For this report I calculated the elastic constant C12 and lattice parameter c of 7 crystals of space group P-3m1 that contain antimony, using PBEsol in GPAW 26.7.0, and the results are gathered in the table below.

```json
[
  {"crystal": "CuPtSb2", "C12 (GPa)": 98, "c (Å)": 5.22},
  {"crystal": "CuPdSb2", "C12 (GPa)": 97, "c (Å)": 5.24},
  {"crystal": "CrPtSb2", "C12 (GPa)": 77, "c (Å)": 5.45},
  {"crystal": "Mg3Sb2", "C12 (GPa)": 40, "c (Å)": 7.16},
  {"crystal": "LiSbS2", "C12 (GPa)": 35, "c (Å)": 6.40},
  {"crystal": "CaCd2Sb2", "C12 (GPa)": 35, "c (Å)": 7.48},
  {"crystal": "BaMg2Sb2", "C12 (GPa)": 23, "c (Å)": 8.06}
]
```

There is a general tendency for the elastic constant C12 to be lower where the lattice parameter c is larger. One exception concerns Mg3Sb2 and LiSbS2. The lattice parameter c is larger for Mg3Sb2 (7.16 Å) than for LiSbS2 (6.40 Å), while the elastic constant C12 of Mg3Sb2, at 40 GPa, is higher than that of LiSbS2, at 35 GPa. The elastic constant C12 ranges from 23 GPa for BaMg2Sb2 up to 98 GPa for CuPtSb2.